This table holds calculated maximum gap near the Fermi level and distance to the site's neighbours for 8 point defects in crystals that contain oxygen. The method was PBEsol, run in VASP 6.6.1.

```
crystal    crystal structure                                                             defect  max. gap near the Fermi level (eV)  mean distance to neighbours (Å)
MgO                rock salt                                         Ca-doped, cell of 54 atoms                                4.55                            2.220
YScO3                    R3c                                                           8.33% Cl                                4.07                            2.674
ZrO2                  rutile                     6.25% F, +1% biaxial strain in the (001) plane                                3.70                            2.270
Mg2TiSiO6                 R3                                          B-doped, cell of 40 atoms                                3.37                            2.133
HfSnO4                  Cmmm  In-doped, +3% biaxial strain in the (001) plane, cell of 24 atoms                                2.34                            2.181
LiTaO3                  Cmcm                                         Mo-doped, cell of 30 atoms                                2.28                            1.922
Nb2O5                   C2/m                                          V-doped, cell of 28 atoms                                1.67                            1.917
SiGeO4                  Cmmm                       25% N, +2% biaxial strain in the (001) plane                                1.23                            1.876
```

In most pairs of crystals, the one with the larger maximum gap near the Fermi level also has the larger distance to the site's neighbours. Ca-doped MgO and YScO3 with 8.33% Cl break the tendency. With 4.55 eV, the maximum gap near the Fermi level of Ca-doped MgO is larger than the 4.07 eV of YScO3 with 8.33% Cl. Its distance to the site's neighbours, 2.220 Å, is smaller than the 2.674 Å of YScO3 with 8.33% Cl. YScO3 with 8.33% Cl has the largest distance to the site's neighbours in the table, at 2.674 Å. SiGeO4 with 25% N has the smallest, at 1.876 Å.